## Mean nearest-neighbour distance and band gap of films with (0001) faces that contain germanium

The table below lists the mean nearest-neighbour distance and band gap of 6 films with (0001) faces that contain germanium, as calculated with PBE in the unnamed plane-wave code.

```
crystal          crystal structure                     film  mean nearest-neighbour distance (Å)  band gap (eV)
TiGe(0001)                P6_3/mmc                   15.2 Å                               2.5261           0.00
Li2AgGe(0001)                 R-3m                   14.4 Å                               2.6001           0.00
MgGeO3(0001)                   R-3                   13.9 Å                               1.9168           3.63
Mg2TiGeO6(0001)                  –   9 Å, Ge at the surface                               1.8430           3.46
Ge3N4(0001)                 P6_3/m                    4.7 Å                               1.8035           0.39
Al3Ge2(0001)                     –  12 Å, Ge at the surface                               2.8403           0.00
```

As the mean nearest-neighbour distance increases, the band gap mostly decreases. MgGeO3(0001) and Ge3N4(0001) form an exception: with mean nearest-neighbour distance values of 1.9168 Å and 1.8035 Å, the band gap of MgGeO3(0001) (3.63 eV) is larger than that of Ge3N4(0001) (0.39 eV).